Calculations with LDA in VASP gave the effective electron mass, band gap and effective hole mass of 9 crystals that contain tellurium, which are listed in the table. The geometries came from an earlier relaxation with r2SCAN.

```json
[
  {"crystal": "Zn4Te2SeS", "structure": "P3m1", "electron mass (mₑ)": 0.080, "band gap (eV)": 0.307, "hole mass (mₑ)": 0.18},
  {"crystal": "Zn2AlAuTe4", "structure": "I-42m", "electron mass (mₑ)": 0.054, "band gap (eV)": 0.583, "hole mass (mₑ)": 0.15},
  {"crystal": "MgZn2Te2Se", "structure": "Cm", "electron mass (mₑ)": 0.110, "band gap (eV)": 0.795, "hole mass (mₑ)": 0.27},
  {"crystal": "Zn5TeSe3S", "structure": "Imm2", "electron mass (mₑ)": 0.088, "band gap (eV)": 0.870, "hole mass (mₑ)": 0.22},
  {"crystal": "Zn2AlAgTe4", "structure": "I-42m", "electron mass (mₑ)": 0.081, "band gap (eV)": 0.901, "hole mass (mₑ)": 0.19},
  {"crystal": "YCuTe2", "structure": "I-42d", "electron mass (mₑ)": 0.940, "band gap (eV)": 1.115, "hole mass (mₑ)": 1.68},
  {"crystal": "KNaTeO3", "structure": "P3", "electron mass (mₑ)": 1.387, "band gap (eV)": 3.429, "hole mass (mₑ)": 1.90},
  {"crystal": "KNa3Te2O6", "structure": "P-3", "electron mass (mₑ)": 1.509, "band gap (eV)": 3.474, "hole mass (mₑ)": 1.66},
  {"crystal": "K3NaTe2O6", "structure": "P-3", "electron mass (mₑ)": 1.172, "band gap (eV)": 3.483, "hole mass (mₑ)": 2.04}
]
```

- Where the effective hole mass was larger, the effective electron mass was usually larger too.
- Against this, K3NaTe2O6 had a larger effective hole mass than KNa3Te2O6 (2.04 mₑ and 1.66 mₑ), while its effective electron mass was smaller (1.172 mₑ and 1.509 mₑ).
- The largest effective electron mass in the table belonged to KNa3Te2O6 (1.509 mₑ), the smallest to Zn2AlAuTe4 (0.054 mₑ).
- For the 5 entries that contain zinc, the mean effective electron mass came to 0.083 mₑ. For the others it came to 1.252 mₑ.

The band gaps here came from LDA, which usually gives values smaller than those measured.